Results: Grüneisen parameter, heat capacity at 300 K and volume per atom of crystals of space group R-3m that contain boron

The table below lists the Grüneisen parameter, heat capacity at 300 K and volume per atom of 13 crystals of space group R-3m that contain boron, as calculated with PBEsol in VASP.

```
crystal,Grüneisen parameter at 300 K,isobaric heat capacity at 300 K (J/(K·mol of atoms)),volume per atom (Å³)
Lu2YB6,1.2,17.93,11.228
ZrV2B6,1.5,15.93,8.563
B,0.9,10.95,7.159
Zr2VB6,1.4,16.10,9.368
YHf2B6,1.3,16.71,10.352
ZrAl2B6,1.8,16.80,9.207
ZrTa2B6,1.6,16.43,9.343
Hf2TiB6,1.3,15.71,9.332
HfTi2B6,1.3,15.12,8.885
Y2HfB6,1.3,17.50,11.062
TaAl2B6,1.8,16.17,8.702
Ti2MoB6,1.5,15.39,8.412
ZrNb2B6,1.6,16.29,9.397
```

- A broad positive relation between heat capacity at 300 K and volume per atom is observed: a higher heat capacity at 300 K mostly goes with a larger volume per atom.
- Compare ZrAl2B6 and Zr2VB6: the heat capacity at 300 K is higher for ZrAl2B6 (16.80 J/(K·mol of atoms) against 16.10 J/(K·mol of atoms)), whereas the volume per atom of ZrAl2B6 is smaller (9.207 Å³ against 9.368 Å³). This does not follow the tendency.
- For TaAl2B6 and Hf2TiB6, the tendency is not followed either. TaAl2B6 is found to have the higher heat capacity at 300 K of the two (16.17 J/(K·mol of atoms) and 15.71 J/(K·mol of atoms), respectively), whereas the volume per atom calculated for TaAl2B6 (8.702 Å³) is smaller than that calculated for Hf2TiB6 (9.332 Å³).
- No steady trend of the volume per atom is observed on going down the group in ZrV2B6 8.563 Å³, ZrNb2B6 9.397 Å³, ZrTa2B6 9.343 Å³.
- The volumes per atom range from 7.159 Å³ for B to 11.228 Å³ for Lu2YB6.
- The 3 crystals that contain yttrium have a mean volume per atom of 10.881 Å³, against 8.837 Å³ for the rest.